Here we give calculated maximum gap near the Fermi level and change in volume per atom for 8 point defects in crystals that contain lithium. All values come from PBE runs in SIESTA 5.4.2.

```
crystal,crystal structure,defect,max. gap near the Fermi level (eV),change in volume (%)
LiZn3SbO6,R-3c,"Pt-doped, cell of 44 atoms",0.87,1.8
RbLi2H3,P-3m1,12.5% Mg,2.52,-0.3
BaSrLi2H6,P4/mmm,16.7% O,2.14,1.0
LiZnN,half-Heusler,"Mg-doped, cell of 48 atoms",0.38,2.6
Li2Te,antifluorite,6.25% As,2.70,-1.5
Li2NbBiO6,R-3,8.33% P,0.31,17.3
Li2PtH4,I4/mmm,"Cu-doped, cell of 28 atoms",1.04,-3.1
LiH,rock salt,"Pd-doped, cell of 54 atoms",0.81,1.1
```

Across the table, change in volume per atom and maximum gap near the Fermi level mostly move in opposite directions, a larger change in volume per atom usually meaning a smaller maximum gap near the Fermi level. Despite a change in volume per atom of −0.3 %, larger than the −3.1 % of Cu-doped Li2PtH4, RbLi2H3 with 12.5% Mg has a maximum gap near the Fermi level of 2.52 eV, which is larger than the 1.04 eV of Cu-doped Li2PtH4. In this set, the change in volume per atom is largest for Li2NbBiO6 with 8.33% P (17.3 %) and smallest for Cu-doped Li2PtH4 (−3.1 %).